## Calculated estimated Vickers hardness and formation energy of crystals of space group Imm2 that contain phosphorus

The estimated Vickers hardness and formation energy of 12 crystals of space group Imm2 that contain phosphorus follow, all computed in UPET with PET-OMAD-S.

| crystal | estimated Vickers hardness (GPa) | formation energy (eV/atom) |
|---|---|---|
| In3Sb2P | 3 | -0.096 |
| Al3PN2 | 13 | -0.999 |
| Al2In3Sb3P2 | 3 | -0.151 |
| Ga3As2P | 6 | -0.340 |
| In3As2P | 4 | -0.198 |
| Al3As2P | 6 | -0.475 |
| Ga3AsPN | 7 | -0.231 |
| Al2GaP2N | 8 | -0.576 |
| Al2BAs2P | 8 | -0.212 |
| In5Sb2P3 | 4 | -0.123 |
| Al3AsP2 | 6 | -0.521 |
| Al5AsP4 | 6 | -0.539 |

The formation energy is highest for In3Sb2P, at -0.096 eV/atom, and lowest for Al3PN2, at -0.999 eV/atom. Across the table, formation energies and estimated Vickers hardnesses mostly move in opposite directions. Not every pair follows the rule. The formation energy of Al2BAs2P is higher than that of Al3AsP2, -0.212 eV/atom against -0.521 eV/atom, yet its estimated Vickers hardness, 8 GPa, is higher than that of Al3AsP2, 6 GPa. The 4 crystals that contain indium have a mean formation energy of -0.142 eV/atom, the rest -0.487 eV/atom.